# Band gaps for a set of crystals that contain zinc

For 7 crystals that contain zinc, the band gaps were calculated with PBEsol+D3, using GPAW 26.7.0, and are given in the following table. The crystal structures had previously been relaxed with HSE06. The mean atomic mass is determined by the formula alone and requires no calculation.

```
crystal            band gap (eV)  mean atomic mass (u)
MgZn3Cd2S6 (P31m)          1.661                    53
ZnSnO3 (R3c)               1.348                    46
ZnBeGeSnP4 (I-4)           0.903                    49
ZnO (rock salt)            0.808                    41
ZnBeGeSnP4 (Aem2)          0.464                    49
ZnBeGeSnP4 (Ama2)          0.000                    49
ZnSnAs2 (I-42d)            0.000                    83
```

No systematic dependence of the mean atomic mass on the band gap can be discerned among the crystals listed.